The values of formation energy, band gap, density and mean nearest-neighbour distance shown here for 11 crystals of space group Cmc2_1 that contain phosphorus were obtained from calculations with r2SCAN, run in VASP.

```
crystal   formation energy (eV/atom)  band gap (eV)  density (g/cm³)  mean nearest-neighbour distance (Å)
BaSrZnP2                     -1.1085          0.939            4.339                                2.744
BaSrCdP2                     -1.1054          1.261            4.614                                2.853
MoAsP                        -0.4328          0.000            7.053                                2.354
BaSrHgP2                     -1.0155          0.688            5.658                                2.858
WP2                          -0.4012          0.000            9.204                                2.263
MoP2                         -0.5557          0.000            5.925                                2.263
Al3As2P                      -0.6633          2.171            3.288                                2.399
Ga2InP3                      -0.4406          1.508            4.375                                2.386
Ga3As2P                      -0.4659          1.286            4.939                                2.390
B3SbP2                       -0.1045          0.649            4.393                                1.998
Ag5PS4                       -0.1546          1.161            5.696                                2.358
```

As a rule, though not without exceptions, the formation energy is lower for crystals whose mean nearest-neighbour distance is larger. A departure from this pattern is seen for Ag5PS4 and MoP2. Their mean nearest-neighbour distances are 2.358 Å and 2.263 Å, so Ag5PS4 has the larger mean nearest-neighbour distance, but the formation energies are -0.1546 eV/atom and -0.5557 eV/atom, so the formation energy of Ag5PS4 is higher.

Here, too, the tendency does not hold. For BaSrHgP2, the mean nearest-neighbour distance is larger than for BaSrZnP2 (2.858 Å and 2.744 Å), whereas the formation energy is higher (-1.0155 eV/atom and -1.1085 eV/atom). The mean formation energy is -1.0765 eV/atom for the 3 crystals that contain strontium and -0.4023 eV/atom for all other entries.